### Crystals of two elements: band gap, volume per atom and density

The band gap, volume per atom and density given here for 6 crystals of two elements are results of B3LYP calculations carried out with VASP. Unlike the other values, the mean atomic mass is obtained from the formula alone.

| crystal | band gap (eV) | mean atomic mass (u) | volume per atom (Å³) | density (g/cm³) |
|---|---|---|---|---|
| PtSe (WC type) | 0.00 | 137 | 19.85 | 11.46 |
| PbTe (CsCl type) | 0.00 | 167 | 34.08 | 8.16 |
| CuI (zinc blende) | 2.77 | 95 | 30.22 | 5.23 |
| InP (zinc blende) | 1.47 | 73 | 26.81 | 4.51 |
| SiO (CsCl type) | 1.71 | 22 | 11.59 | 3.16 |
| BN (Fmm2) | 6.20 | 12 | 9.48 | 2.17 |

Among the crystals listed, the volume per atom is largest for PbTe at 34.08 Å³ and smallest for BN at 9.48 Å³. The volume per atom mostly increases along with the mean atomic mass. PtSe does not follow this tendency. Compared with CuI, it has the higher mean atomic mass (137 u against 95 u), but the smaller volume per atom (19.85 Å³ against 30.22 Å³).